# Survey of band gaps in crystals of space group R-3

For 10 crystals of space group R-3, the band gaps were calculated with PW91 in FLEUR MaX-R8.1. The results follow. Prior to the calculations, each structure was relaxed using PBE. Mean atomic masses are taken from the formulas, not from the calculations.

```
crystal    band gap (eV)  mean atomic mass (u)
La2ScAlO6           4.27                 44.58
MgSiO3              5.85                 20.08
Si                  0.00                 28.09
Na2TaNbO6           2.29                 41.58
Fe5CuSe6            0.00                 68.05
PdPt3Bi8            0.00                196.96
HfSn3O8             1.73                 55.22
Ba2LaIrO6           0.00                 70.18
Y2ScAlO6            4.40                 34.57
TaAg2SbO6           1.61                 61.44
```

Crystals with a larger band gap tend to have a lower mean atomic mass. The trend does not hold for HfSn3O8 against Si. Although HfSn3O8 has a larger band gap, 1.73 eV compared with 0.00 eV, its mean atomic mass of 55.22 u is higher than the 28.09 u of Si. The 7 crystals that contain oxygen have a mean band gap of 2.88 eV, against 0.00 eV for the others.